# Numerical experiment: formation energy, Poisson's ratio and elastic constant C11 of crystals of space group F-43m

The table lists the formation energy, Poisson's ratio and elastic constant C11 of 12 crystals of space group F-43m, all calculated with PBEsol in VASP 6.6.1.

```
crystal     formation energy (eV/atom)  Poisson's ratio  C11 (GPa)
CaLaTiAlO6                       -3.34            0.248     347.18
CsNaGeF6                         -2.73            0.326      40.10
Mg4SiSnO8                        -2.59            0.283     245.00
Mg4SiPbO8                        -2.40            0.302     216.58
ZnSO4                            -1.45            0.444      83.25
Li2GaAu                          -0.52            0.302      86.20
MgZrInIr                         -0.51            0.335     169.42
Li2AlRh                          -0.45            0.301     116.45
AlAgPtRu                         -0.15            0.375     241.22
KGaIn2                            0.03            0.460      39.24
TaCoW2                            0.08            0.336     360.76
AlCu2Mo                           0.19            0.392     177.51
```

On the whole, the Poisson's ratio is higher where the formation energy is higher. An exception is Li2AlRh: its formation energy is higher than that of CsNaGeF6 (-0.45 eV/atom against -2.73 eV/atom), yet its Poisson's ratio is lower (0.301 against 0.326). A further exception is TaCoW2: its formation energy of 0.08 eV/atom is higher than the -1.45 eV/atom of ZnSO4, yet its Poisson's ratio of 0.336 is lower than the 0.444 of ZnSO4. No crystal in the table exceeds AlCu2Mo in formation energy (0.19 eV/atom), and none falls below CaLaTiAlO6 (-3.34 eV/atom).